Reading a table of films that contain calcium: ionisation energy, band gap, surface energy and electron affinity

The table below lists the ionisation energy, band gap, surface energy and electron affinity of 12 films that contain calcium, all calculated with PBE in VASP.

| crystal | crystal structure | film | ionisation energy (eV) | band gap (eV) | surface energy (J/m²) | electron affinity (eV) |
|---|---|---|---|---|---|---|
| CaV2O6(010) | C2/m | 5.5 Å | 7.453 | 2.761 | 0.30 | 4.7 |
| CaMoO4(001) | I4_1/a | 11.6 Å | 7.479 | 3.296 | 0.38 | 4.2 |
| CaSO4(110) | F-43m | 9.1 Å | 6.620 | 3.990 | 0.38 | 2.6 |
| CaClF(11-20) | P6_3/mmc | 7.8 Å | 7.056 | 5.295 | 0.43 | 1.8 |
| CaHF(110) | half-Heusler | 9.7 Å | 4.817 | 3.831 | 0.54 | 1.0 |
| CaZn2As2(11-20) | P-3m1 | 4.2 Å | 4.643 | 1.502 | 0.55 | 3.1 |
| SrCaH4(100) | Pmn2_1 | 9.3 Å | 4.345 | 3.189 | 0.56 | 1.2 |
| SrCaTeS(11-20) | R3m | 11.0 Å | 4.215 | 1.657 | 0.63 | 2.6 |
| CaCN2(11-20) | R-3m | 5.6 Å | 4.134 | 2.434 | 0.66 | 1.7 |
| SrCaCu2Sb2(11-20) | P-3m1 | 9.0 Å | 3.362 | 0.391 | 0.70 | 3.0 |
| CaHfPN(11-20) | R3m | 7.0 Å | 3.834 | 0.915 | 0.91 | 2.9 |
| BaCaZr2O6(100) | Imm2 | 8.9 Å | 5.838 | 3.526 | 1.03 | 2.3 |

Of all the crystals listed, BaCaZr2O6(100) has the highest surface energy (1.03 J/m²) and CaV2O6(010) the lowest (0.30 J/m²). Crystals with a higher surface energy tend, on the whole, to have a lower ionisation energy. Compare BaCaZr2O6(100) with SrCaTeS(11-20): BaCaZr2O6(100) has the higher surface energy, 1.03 J/m² as against 0.63 J/m², and yet its ionisation energy (5.838 eV) is higher than that of SrCaTeS(11-20) (4.215 eV).